The table lists the calculated longitudinal speed of sound, elastic constant C12 and elastic constant C11 of 17 crystals of two elements. All values were obtained with WC in SIESTA.

| crystal | structure | longitudinal speed of sound (km/s) | C12 (GPa) | C11 (GPa) |
|---|---|---|---|---|
| ZnTe | rock salt | 4.082 | 41 | 144.80 |
| MnZn3 | Cu3Au type | 5.327 | 105 | 179.67 |
| BAs | zinc blende | 7.415 | 60 | 250.57 |
| ZnO | P4_2/mnm | 5.795 | 109 | 151.80 |
| WSi2 | I4/mmm | 7.031 | 118 | 431.78 |
| ZnTe | zinc blende | 3.876 | 44 | 72.82 |
| SnO | rock salt | 4.704 | 87 | 149.48 |
| Al2S3 | R-3c | 7.863 | 67 | 181.70 |
| InSb | zinc blende | 3.578 | 35 | 62.64 |
| Ni3Pd | Cu3Au type | 5.931 | 191 | 306.33 |
| CuAu3 | Cu3Au type | 3.833 | 174 | 222.53 |
| CdSe | rock salt | 4.128 | 43 | 150.03 |
| CdS | rock salt | 4.801 | 52 | 166.01 |
| CdTe | rock salt | 3.670 | 35 | 130.72 |
| AlAs | zinc blende | 5.827 | 53 | 106.19 |
| NbZn3 | Cu3Au type | 5.602 | 106 | 222.91 |
| BaIn3 | Cu3Au type | 3.035 | 22 | 55.94 |

The elastic constants C11 and longitudinal speeds of sound in the table are broadly correlated: crystals with a higher elastic constant C11 mostly show a higher longitudinal speed of sound. An exception to this trend is CuAu3: its elastic constant C11 is higher than that of AlAs (222.53 GPa vs 106.19 GPa), yet its longitudinal speed of sound is lower (3.833 km/s vs 5.827 km/s). The longitudinal speed of sound ranges from 3.035 km/s for BaIn3 to 7.863 km/s for Al2S3. Descending the group in the series CdS 4.801 km/s, CdSe 4.128 km/s, CdTe 3.670 km/s leads to a lower longitudinal speed of sound at every step.